Films that contain antimony: ionisation energy, band gap and electron affinity

The table lists the ionisation energy, band gap and electron affinity of 8 films that contain antimony, calculated with PBE in SIESTA. The structures were not relaxed with the method used here but were obtained earlier with PBEsol.

```
crystal,crystal structure,film,ionisation energy (eV),band gap (eV),electron affinity (eV)
CaMg2Sb2(0001),P-3m1,7.5 Å,3.740,1.5,2.211
AlIn4Sb2P3(010),R3m,4.3 Å,5.110,1.7,3.421
Ga5SbAs4(010),Cm,8.1 Å,4.783,1.0,3.801
GaSb(110),zinc blende,13.0 Å,4.339,0.5,3.821
AlSb(110),zinc blende,10.9 Å,4.669,0.5,4.173
GaInSb2(11-20),P3m1,6.7 Å,4.750,0.5,4.210
InAuSb2(11-20),P3m1,6.4 Å,4.563,0.2,4.395
Ga2SbP(11-20),P3m1,6.1 Å,4.866,0.4,4.502
```

As a rule, a larger electron affinity goes with a smaller band gap, though not in every case. Compare AlIn4Sb2P3(010) (electron affinity 3.421 eV, band gap 1.7 eV) with CaMg2Sb2(0001) (electron affinity 2.211 eV, band gap 1.5 eV). The electron affinity is larger for AlIn4Sb2P3(010), but the band gap is larger, contrary to the tendency. AlIn4Sb2P3(010) has the largest band gap in the table (1.7 eV). The smallest band gap is found for InAuSb2(11-20) (0.2 eV).